The table lists the net spin moments per atom of 10 crystals of space group Pmmm, calculated with PBEsol in SIESTA 5.4.2. All calculations start from structures previously relaxed with PBE. The mean atomic mass follows directly from the composition and is not a calculated quantity.

```
crystal    net moment per atom (μB)  mean atomic mass (u)
LiScCr2O4                      0.00                    27
Al8CoNi7                       0.03                    43
HfTiMo2O8                      0.33                    46
CoNiRu2                        0.34                    80
CoNiPt2                        0.84                   127
FeCoNiPd                       1.40                    70
MnFeCo5Pt                      1.77                    75
Mn3Fe9Co4                      2.05                    56
Mn6CuPt5                       2.13                   114
MnFeCoPt                       2.18                    91
```

The largest net spin moment per atom belongs to MnFeCoPt and the smallest net spin moment per atom to LiScCr2O4. A higher mean atomic mass mostly goes with a larger net spin moment per atom. The trend does not hold for CoNiRu2 compared with Mn3Fe9Co4. With a mean atomic mass of 80 u against 56 u, CoNiRu2 still has the smaller net spin moment per atom, 0.34 μB against 2.05 μB. The mean net spin moment per atom is 2.03 μB for the 4 crystals that contain manganese and 0.49 μB for all others. Some of the crystals exist only on paper. The calculations do not settle which can be made.